Listed here are 7 crystals of space group P3m1 that contain sulfur with their band gap and mean nearest-neighbour distance. These are calculated values, obtained with r2SCAN in GPAW 26.7.0, not measurements.

| crystal | band gap (eV) | mean nearest-neighbour distance (Å) |
|---|---|---|
| HgPbSeS | 0.778 | 2.70 |
| Ge3TeSeS | 0.577 | 2.65 |
| ZnPb3Se2S2 | 1.291 | 2.65 |
| Hg2TeS | 0.000 | 2.64 |
| Cd2HgTeS2 | 0.000 | 2.60 |
| Cd4Hg2SeS5 | 0.390 | 2.56 |
| NaLiAl2S4 | 0.841 | 2.27 |

In this table the mean nearest-neighbour distance and the band gap show no clear relation to each other.

Calculations of this kind do not show whether all of these crystals can be made. Some of them exist only on paper.